**Calculated formation energy, density and mean nearest-neighbour distance for crystals of space group P6_3/mmc that contain molybdenum**

The values of formation energy, density and mean nearest-neighbour distance shown here for 6 crystals of space group P6_3/mmc that contain molybdenum come from PBE calculations carried out in the unnamed code.

```
crystal,formation energy (eV/atom),density (g/cm³),mean nearest-neighbour distance (Å)
Ir3Mo,-0.337,19.064,2.7241
Rh3Mo,-0.259,11.757,2.6976
Ru3Mo,-0.058,11.645,2.6937
NiMoP2,-0.603,6.625,2.3475
MoN,-0.388,9.050,2.1648
TiMo2N3,-0.774,7.851,2.1569
```

- Broadly speaking, crystals whose density is higher mostly have a larger mean nearest-neighbour distance too.
- One exception is MoN against NiMoP2: MoN has the higher density (9.050 g/cm³ against 6.625 g/cm³), yet its mean nearest-neighbour distance is smaller, at 2.1648 Å compared with 2.3475 Å.
- Of all the entries, Ir3Mo comes out with the largest mean nearest-neighbour distance (2.7241 Å) and TiMo2N3 with the smallest mean nearest-neighbour distance (2.1569 Å).